### Band gap, lattice parameter c and volume per atom in crystals of space group I-42d

The table lists the band gap, lattice parameter c and volume per atom of 7 crystals of space group I-42d, all calculated with RPBE in SIESTA 5.4.2.

```
crystal  band gap (eV)  c (Å)  volume per atom (Å³)
AuBS2             1.56  8.953                16.822
SiO2              6.24  7.390                14.718
LiBS2             2.73  8.339                15.450
CO2               7.59  6.027                 8.024
AgBS2             2.27  8.648                16.938
SnO2              2.23  8.248                22.933
GeO2              3.42  7.703                16.936
```

On the whole, the crystals with the larger band gap have the smaller volume per atom. AgBS2 and AuBS2 break the tendency. The band gap is larger for AgBS2 (2.27 eV, against 1.56 eV), while the volume per atom is larger for AgBS2 (16.938 Å³, against 16.822 Å³). With a band gap of 2.27 eV for AgBS2 and 2.23 eV for SnO2, the two are close. Their volume per atom is not: 16.938 Å³ and 22.933 Å³. The volume per atom ranges from 8.024 Å³ for CO2 to 22.933 Å³ for SnO2.